Here we collect the electron affinity, band gap and ionisation energy of 10 films that contain germanium. The values come from calculations with LDA, run in CP2K. Before these calculations, the structures were relaxed with a different method, PBE.

\begin{tabular}{lrrrrr}
\hline
crystal & crystal structure & film & electron affinity (eV) & band gap (eV) & ionisation energy (eV) \\
\hline
SiGeO4(110) & C222\_1 & 10.2 Å & 4.899 & 3.833 & 8.7 \\
MgGeO3(001) & C2/m & 17.8 Å & 5.082 & 2.116 & 7.2 \\
MgGeN2(010) & Pna2\_1 & 13.3 Å & 3.742 & 2.050 & 5.8 \\
Ge2N2O(010) & Cmc2\_1 & 8.8 Å & 5.209 & 1.625 & 6.8 \\
Ge5Te3SeS(010) & Cm & 4.1 Å & 4.146 & 0.919 & 5.1 \\
Si3Ge3Sn2C2(010) & Cm & 3.8 Å & 4.121 & 0.799 & 4.9 \\
SiGe(110) & zinc blende & 21.8 Å, H-capped & 3.469 & 0.780 & 4.2 \\
Ge2Sb2Te5(010) & Cm & 6.1 Å & 4.128 & 0.706 & 4.8 \\
Ge2Sn(11-20) & P-3m1 & 8.6 Å, H-capped & 3.673 & 0.696 & 4.4 \\
Si3GeC2(100) & Imm2 & 8.1 Å & 5.016 & 0.228 & 5.2 \\
\hline
\end{tabular}

The electron affinity tends to follow the ionisation energy. When the ionisation energy is higher, the electron affinity is mostly larger. SiGeO4(110) and Ge2N2O(010) go against this trend. SiGeO4(110) has the higher ionisation energy of the two, 8.7 eV against 6.8 eV. Yet its electron affinity is smaller: 4.899 eV against 5.209 eV. MgGeN2(010) and Ge5Te3SeS(010) also break the trend. MgGeN2(010) has the higher ionisation energy, 5.8 eV compared with 5.1 eV. But its electron affinity, 3.742 eV, is smaller than the 4.146 eV of Ge5Te3SeS(010). The electron affinity ranges from 3.469 eV for SiGe(110) to 5.209 eV for Ge2N2O(010).